This table lists the volume per atom and elastic constant C12 of 12 crystals that contain oxygen, calculated with r2SCAN in VASP.

\begin{tabular}{lrrr}
\hline
crystal & structure & volume per atom (Å³) & C12 (GPa) \\
\hline
Ba2PdWO6 & Fm-3m & 14.08 & 158 \\
CeO & rock salt & 15.29 & 66 \\
BaZrO3 & cubic perovskite & 14.96 & 86 \\
BaSrZr2O6 & P4/mmm & 14.59 & 83 \\
Ba2AgSbO6 & I4/m & 14.59 & 85 \\
Ba3SnO & Pm-3m & 32.64 & 23 \\
BaSrNb2O6 & Fm-3m & 13.48 & 104 \\
SiGeO4 & F-43m & 18.98 & 129 \\
SiO2 & rutile & 7.80 & 206 \\
Sc3GaO & Pm-3m & 16.43 & 61 \\
CsClO3 & R3m & 19.43 & 13 \\
Cu2O & Pn-3m & 12.86 & 121 \\
\hline
\end{tabular}

The elastic constant C12 ranges from 13 GPa for CsClO3 up to 206 GPa for SiO2. Crystals with a higher elastic constant C12 tend to have a smaller volume per atom. SiGeO4 and BaSrZr2O6 go against the trend. With 129 GPa against 83 GPa, SiGeO4 has the higher elastic constant C12, yet its volume per atom of 18.98 Å³ is larger than the 14.59 Å³ of BaSrZr2O6.